Results for point defects in crystals that contain indium, maximum shift of a host atom and outward shift of the neighbours

With PBEsol in the unnamed plane-wave code, the maximum shift of a host atom and outward shift of the neighbours were calculated for 13 point defects in crystals that contain indium. The results are listed in the table.

| crystal | crystal structure | defect | max. shift of a host atom (Å) | mean outward shift of neighbours (Å) |
|---|---|---|---|---|
| Lu3InN4 | C2/m | In vacancy, cell of 31 atoms | 0.16 | 0.143 |
| Ga2InP3 | P6_3mc | In-on-Ga antisite (site 2 of 2), cell of 36 atoms | 0.14 | 0.139 |
| AlGa2InSb4 | Pmm2 | Al vacancy, cell of 31 atoms | 0.42 | -0.370 |
| Sc6InCd | P-6m2 | Cd-on-Sc antisite (site 2 of 2), cell of 24 atoms | 0.08 | -0.013 |
| AlIn3N4 | P3m1 | N vacancy (site 3 of 4), cell of 31 atoms | 0.10 | -0.081 |
| InS | – | In vacancy, sheet, cell of 35 atoms | 1.35 | -0.775 |
| In4CuAg | I422 | Cu-on-In antisite, cell of 24 atoms | 0.13 | -0.042 |
| GaInAs2 | P3m1 | In-on-Ga antisite, cell of 36 atoms | 0.13 | 0.133 |
| Ga2InSbAs2 | Imm2 | In-on-Sb antisite, −1% biaxial strain in the (001) plane, cell of 30 atoms | 0.45 | -0.061 |
| GaIn2P3 | P3m1 | In vacancy (site 1 of 2), cell of 23 atoms | 0.30 | -0.268 |
| AlGa2In3N6 | Cm | Ga-on-In antisite (site 1 of 3), cell of 36 atoms | 0.16 | -0.154 |
| In2SbAs | P-4m2 | As vacancy, cell of 31 atoms | 0.61 | -0.414 |
| InTlTe5 | I-4 | Te vacancy (4-fold site), cell of 27 atoms | 0.23 | -0.226 |

- The outward shift of the neighbours ranges from -0.775 Å for the In vacancy in InS to 0.143 Å for the In vacancy in Lu3InN4.
- The outward shift of the neighbours and the maximum shift of a host atom tend to move in opposite directions. A larger outward shift of the neighbours is mostly found with a smaller maximum shift of a host atom.
- The In vacancy in Lu3InN4 is an exception. Its outward shift of the neighbours is larger than that of the N vacancy in AlIn3N4 (0.143 Å against -0.081 Å). Yet its maximum shift of a host atom, 0.16 Å, is larger than that of the N vacancy in AlIn3N4, 0.10 Å.